### Effective electron mass, mean nearest-neighbour distance and minimum direct gap, computed for crystals of three elements

We calculated effective electron mass, mean nearest-neighbour distance and minimum direct gap for 14 crystals of three elements with r2SCAN+rVV10, using VASP, and put the results in the table below. The mean atomic mass follows directly from the chemical formula, so no calculation was needed for it.

| crystal | mean atomic mass (u) | electron mass (mₑ) | mean nearest-neighbour distance (Å) | minimum direct gap (eV) |
|---|---|---|---|---|
| GaBP2 (P-4m2) | 35.6 | 0.3 | 2.109 | 1.0 |
| Mg2PBr (R3m) | 39.9 | 0.2 | 2.482 | 0.8 |
| ScBiO3 (R3c) | 60.4 | 0.7 | 2.108 | 3.6 |
| Zr3HfSe8 (P-4m2) | 90.3 | 0.5 | 2.668 | 0.7 |
| Cd5Te3Se2 (I-4m2) | 110.3 | 0.1 | 2.742 | 1.0 |
| In2Ge2O5 (P-3m1) | 50.5 | 0.2 | 2.237 | 0.6 |
| Al5BN6 (R3) | 19.1 | 0.4 | 1.759 | 5.1 |
| Al2SbAs (R3m) | 62.7 | 0.1 | 2.513 | 0.9 |
| AlBiO3 (R3c) | 56.8 | 0.4 | 1.962 | 3.4 |
| Zn3GeO4 (R3m) | 41.6 | 0.2 | 1.966 | 1.0 |
| HfSiO4 (P-6m2) | 45.1 | 0.7 | 1.691 | 5.2 |
| TaAgO3 (R-3c) | 67.4 | 0.5 | 2.074 | 2.3 |
| GaBN2 (Aem2) | 27.1 | 0.5 | 1.552 | 3.7 |
| Ge4TeSe3 (P2_1/m) | 81.9 | 0.3 | 2.575 | 0.9 |

The range of minimum direct gap runs from 0.6 eV for In2Ge2O5 up to 5.2 eV for HfSiO4. Minimum direct gap and mean nearest-neighbour distance mostly pull in opposite directions in this table. One exception is Cd5Te3Se2 against In2Ge2O5: Cd5Te3Se2 has the larger minimum direct gap (1.0 eV versus 0.6 eV), but its mean nearest-neighbour distance is larger, 2.742 Å versus 2.237 Å. Take the 3 crystals that contain germanium: mean minimum direct gap 0.8 eV. The others: mean minimum direct gap 2.5 eV.